For 9 crystals of space group Pm-3m that contain iodine, the density and volume per atom were obtained from PBE calculations carried out with VASP 6.6.1, and the results are collected in the following table. The mean atomic mass is obtained from the formula, not from the computational results.

| crystal | density (g/cm³) | mean atomic mass (u) | volume per atom (Å³) |
|---|---|---|---|
| CaPd3I | 6.3 | 97 | 25.48 |
| I | 5.1 | 127 | 41.43 |
| CdI4 | 4.3 | 124 | 48.27 |
| Si3B3I | 3.4 | 35 | 16.83 |
| Mg4I3 | 3.1 | 68 | 36.81 |
| Cs3SI | 3.1 | 112 | 60.17 |
| Si6I | 2.5 | 42 | 27.66 |
| Cs4I | 2.3 | 132 | 96.16 |
| K3SbI | 2.2 | 73 | 54.07 |

Among the crystals in the table, Cs4I has the largest volume per atom, at 96.16 Å³, while Si3B3I has the smallest, at 16.83 Å³. As a rule, those crystals whose volume per atom is larger also have a mean atomic mass that is higher. Not every crystal fits. Mg4I3 has a larger volume per atom than CaPd3I (36.81 Å³ against 25.48 Å³), but a lower mean atomic mass (68 u against 97 u).